Computed values for point defects in crystals that contain antimony: defect formation energy and maximum shift of a host atom

Calculations with PBE+D3(BJ), performed in SIESTA 5.4.2, provide the defect formation energy and maximum shift of a host atom of 6 point defects in crystals that contain antimony, which are shown in the table.

| crystal | crystal structure | defect | defect formation energy (eV) | max. shift of a host atom (Å) |
|---|---|---|---|---|
| AlIn2Sb3 | P3m1 | F interstitial, cell of 25 atoms | -3.242 | 0.55 |
| In3SbP2 | P3m1 | P-on-In antisite (next to 4 P), cell of 24 atoms | 2.019 | 0.32 |
| AlSb | zinc blende | Al vacancy, cell of 31 atoms | 2.490 | 0.28 |
| BiSbTe3 | – | Te-on-Sb antisite, sheet, cell of 20 atoms | 1.036 | 0.28 |
| SbSI | Pnma | Li interstitial, cell of 25 atoms | -0.658 | 0.25 |
| Bi3SbTe4Se2 | R3m | Se vacancy (site 2 of 2), cell of 29 atoms | 1.860 | 0.18 |

In this set, the Al vacancy in AlSb stands at the top in defect formation energy, with 2.490 eV, and the F interstitial in AlIn2Sb3 at the bottom, with -3.242 eV. In this table, the maximum shift of a host atom and the defect formation energy show no clear relation to each other. These are neutral defects, and their energies assume that atoms are exchanged with the pure elements.